## Density, minimum optical phonon frequency, formation energy and volume per atom of crystals that contain tantalum

Listed here are 10 crystals that contain tantalum together with their density, minimum optical phonon frequency, formation energy and volume per atom, each value having been calculated at the SevenNet-0 level in SevenNet 0.13.0.

```
crystal,density (g/cm³),min. optical phonon at Γ (cm⁻¹),formation energy (eV/atom),volume per atom (Å³)
TiTaCo3Ru3 (P-4m2),11.02,78.3,-0.22,13.3
HfTaO4 (P-4m2),10.60,77.2,-2.95,11.1
TiTaSiGe (Pm),8.70,74.0,-0.57,15.7
ZrHfTa2O8 (Pm),9.06,61.5,-2.95,11.6
TaO2 (rutile),9.84,56.8,-2.63,12.0
Ta4CoRu (P4/mmm),13.29,51.5,0.10,18.4
LuTaSe4 (P-4m2),7.98,44.8,-0.98,23.3
LaTaSn2O6 (R-3),6.82,-53.8,-2.32,15.9
TaNbSe5 (I4mm),3.89,-64.8,-0.35,40.7
Cs2LuTa2O8 (P4/mmm),6.71,-134.6,-2.52,17.7
```

- Splitting the table into the 5 crystals that contain oxygen and the remainder gives mean formation energies of -2.67 eV/atom and -0.40 eV/atom, respectively.
- As a rule, those crystals whose formation energy is higher also have a volume per atom that is larger.
- An exception is TiTaCo3Ru3 compared with LuTaSe4. Its formation energy is higher: -0.22 eV/atom versus -0.98 eV/atom. Its volume per atom is smaller: 13.3 Å³ versus 23.3 Å³.

Imaginary frequencies are listed in the table as negative numbers by convention, and their presence shows that the structure, as considered here, is not stable.